**Calculated formation energy and band gap of crystals of space group Amm2 that contain oxygen**

This table holds calculated formation energy and band gap for 13 crystals of space group Amm2 that contain oxygen. The method was PBE, run in VASP. The column of mean atomic mass is not output of the calculations. It is taken from the formula.

| crystal | formation energy (eV/atom) | mean atomic mass (u) | band gap (eV) |
|---|---|---|---|
| CdHgIr2O6 | −0.6049 | 79 | 0.0 |
| SrLa4PbO8 | −2.9257 | 70 | 3.0 |
| Ba2LaTaO6 | −2.9756 | 69 | 2.7 |
| Ta3SbO10 | −2.3939 | 59 | 2.9 |
| ScTaSn2O6 | −2.3388 | 56 | 2.3 |
| IrMoO5 | −1.3033 | 53 | 0.0 |
| BaSrRu2O6 | −1.7067 | 52 | 0.0 |
| HfTi3S7O | −1.4105 | 47 | 0.0 |
| KLaZr2O6 | −3.2206 | 46 | 3.3 |
| ZrCo2WO8 | −1.7019 | 43 | 0.2 |
| Na2CuAgO4 | −0.8322 | 35 | 0.3 |
| MoTeSO9 | −0.9488 | 33 | 0.2 |
| Mg3Zn5O8 | −1.8787 | 33 | 1.7 |

The crystals that contain lanthanum number 3. They have a mean band gap of 3.0 eV. For the rest it is 0.8 eV. Where the band gap is larger, the formation energy is mostly lower. Na2CuAgO4 and BaSrRu2O6 break the tendency. With 0.3 eV, the band gap of Na2CuAgO4 is larger than the 0.0 eV of BaSrRu2O6. Its formation energy, −0.8322 eV/atom, is higher than the −1.7067 eV/atom of BaSrRu2O6.